## Crystals of space group Pm, calculated density, lattice parameter b and volume per atom

This table contains 8 crystals of space group Pm and their density, lattice parameter b and volume per atom, each calculated with PW91 in VASP.

\begin{tabular}{lrrr}
\hline
crystal & density (g/cm³) & b (Å) & volume per atom (Å³) \\
\hline
Zr3CoRuWSi3 & 8.10 & 3.6194 & 15.98 \\
HfTi3Si2Ge2 & 6.69 & 3.7384 & 16.25 \\
TaSbO5 & 6.42 & 3.8640 & 14.14 \\
TaNbO5 & 5.87 & 3.8992 & 14.31 \\
YAlGa2N4 & 4.98 & 3.3332 & 12.98 \\
AlGa3SbAs2P & 4.59 & 4.1027 & 24.35 \\
ScAlGa2N4 & 4.57 & 3.2655 & 12.15 \\
SiGe2 & 4.22 & 4.0126 & 22.73 \\
\hline
\end{tabular}

Of the crystals listed, AlGa3SbAs2P has the largest volume per atom (24.35 Å³) and ScAlGa2N4 the smallest volume per atom (12.15 Å³). Crystals with a larger volume per atom tend to have a larger lattice parameter b.

Zr3CoRuWSi3 and TaSbO5 run against this tendency: Zr3CoRuWSi3 has the larger volume per atom (15.98 Å³ against 14.14 Å³), yet its lattice parameter b is smaller (3.6194 Å against 3.8640 Å). HfTi3Si2Ge2 and TaNbO5 form a further exception: HfTi3Si2Ge2 has the larger volume per atom (16.25 Å³ against 14.31 Å³), yet its lattice parameter b is smaller than that of TaNbO5 (3.7384 Å against 3.8992 Å).